# The volume per atom, density and formation energy of some crystals that contain cadmium

We calculated the volume per atom, density and formation energy of 16 crystals that contain cadmium with SevenNet-l3i5. The calculations were run in SevenNet. The results are in the table. The mean atomic mass is not a calculated result. It follows from the formula.

\begin{tabular}{lrrrrr}
\hline
crystal & structure & mean atomic mass (u) & volume per atom (Å³) & density (g/cm³) & formation energy (eV/atom) \\
\hline
MgGa4CdO8 & F-43m & 38.8 & 11.414 & 5.649 & -1.87 \\
TiCd2SnO6 & R3 & 48.7 & 12.971 & 6.240 & -1.82 \\
HfCdO3 & R3c & 67.8 & 13.073 & 8.609 & -2.53 \\
Zn3Cd2O5 & R3m & 50.1 & 14.133 & 5.886 & -1.22 \\
CdPbO3 & R32 & 73.5 & 14.630 & 8.345 & -0.95 \\
Cd3Ni4Si3 & Pm & 65.6 & 15.117 & 7.209 & -0.28 \\
CdPt3 & Cu3Au type & 174.4 & 16.584 & 17.465 & -0.20 \\
MgSc6CdC2 & Fm-3m & 43.0 & 19.180 & 3.727 & -0.53 \\
BeCdSeS & Pmm2 & 58.1 & 21.427 & 4.504 & -0.71 \\
MgZn2CdS4 & P3m1 & 49.5 & 22.399 & 3.667 & -0.90 \\
Cd3P2 & Pn-3m & 79.8 & 24.645 & 5.379 & 0.12 \\
MgCd2Se3 & P6\_3mc & 81.0 & 28.992 & 4.640 & -0.83 \\
Cd2PCl & R3m & 72.8 & 29.647 & 4.078 & -0.42 \\
Cd4TeSe3 & P-43m & 101.8 & 31.398 & 5.382 & -0.58 \\
AlTlCdTe4 & I-4 & 122.0 & 35.712 & 5.674 & -0.35 \\
MgCd2Hg3Te6 & P3m1 & 134.7 & 36.467 & 6.134 & -0.39 \\
\hline
\end{tabular}

The largest volume per atom belongs to MgCd2Hg3Te6, with 36.467 Å³. The smallest volume per atom belongs to MgGa4CdO8, with 11.414 Å³. Crystals with a higher mean atomic mass mostly have a larger volume per atom as well. This is a trend, not a strict rule. CdPt3 and Cd2PCl go against this trend. The mean atomic mass of CdPt3 is higher (174.4 u against 72.8 u). But its volume per atom is smaller (16.584 Å³ against 29.647 Å³). Taking only the 3 crystals that contain tellurium, the mean volume per atom is 34.526 Å³. Taking all the others, it is 18.786 Å³.